Work function and mean nearest-neighbour distance computed for films that contain niobium

For 8 films that contain niobium, the work function and mean nearest-neighbour distance given below were obtained from PBEsol calculations performed with VASP 6.6.1.

| crystal | crystal structure | film | work function (eV) | mean nearest-neighbour distance (Å) |
|---|---|---|---|---|
| NbSb2(110) | C2/m | 6.7 Å | 4.69 | 2.81 |
| ScNbGa2Sb2(010) | Amm2 | 3.9 Å | 4.35 | 2.72 |
| Ta2Nb7(111) | – | 8 Å, Ta at the surface | 3.91 | 2.68 |
| NbGe2(0001) | P6_222 | 6.8 Å | 4.23 | 2.67 |
| NbAlCoRu(110) | P4mm | 8.7 Å | 4.55 | 2.51 |
| Ba6Y3Nb3Te4O14(110) | – | 9 Å, Te at the surface | 4.17 | 2.29 |
| TaNbC2(11-20) | R-3m | 4.7 Å | 4.17 | 2.16 |
| Ti2NbN3(001) | I4/mmm | 12.8 Å | 3.24 | 2.07 |

Among the crystals considered, NbSb2(110) has the largest work function (4.69 eV) and Ti2NbN3(001) the smallest (3.24 eV). In general, a larger mean nearest-neighbour distance is accompanied by a larger work function. One departure from the trend involves Ta2Nb7(111) and NbAlCoRu(110): Ta2Nb7(111) has the larger mean nearest-neighbour distance of the two (2.68 Å versus 2.51 Å) but the smaller work function (3.91 eV versus 4.55 eV).